# Calculated effective electron mass, band gap and volume per atom of crystals that contain antimony

Below are 7 crystals that contain antimony with their effective electron mass, band gap and volume per atom. The values come from calculations with PBEsol, run in VASP.

| crystal | structure | electron mass (mₑ) | band gap (eV) | volume per atom (Å³) |
|---|---|---|---|---|
| Al4Sb2AsP | P-42m | 0.163 | 0.567 | 25.3 |
| SnSb2O6 | P-31m | 0.347 | 0.980 | 14.3 |
| Al5InSbAs3P2 | Cm | 0.325 | 0.738 | 23.8 |
| Ca2ScSbO6 | I4/m | 0.611 | 3.807 | 12.3 |
| Y4TaNb2SbO16 | C2 | 2.788 | 3.262 | 12.1 |
| Ta3NbRu4Sb4 | P-43m | 0.297 | 0.469 | 19.1 |
| Al2GaSbP2 | Cm | 0.342 | 0.701 | 22.9 |

The volume per atom and the effective electron mass tend to move in opposite directions. A larger volume per atom mostly goes with a smaller effective electron mass. Compare Al5InSbAs3P2 and Ta3NbRu4Sb4. Al5InSbAs3P2 has a larger volume per atom, 23.8 Å³ against 19.1 Å³. Yet its effective electron mass is larger, 0.325 mₑ against 0.297 mₑ. Among the crystals, 3 contain oxygen. On average, their effective electron mass is 1.249 mₑ. The remaining crystals average 0.282 mₑ. The largest value of the effective electron mass is 2.788 mₑ, for Y4TaNb2SbO16. The smallest is 0.163 mₑ, for Al4Sb2AsP. Ca2ScSbO6 and Y4TaNb2SbO16 are close in volume per atom (12.3 Å³ and 12.1 Å³). They are far apart in effective electron mass (0.611 mₑ and 2.788 mₑ).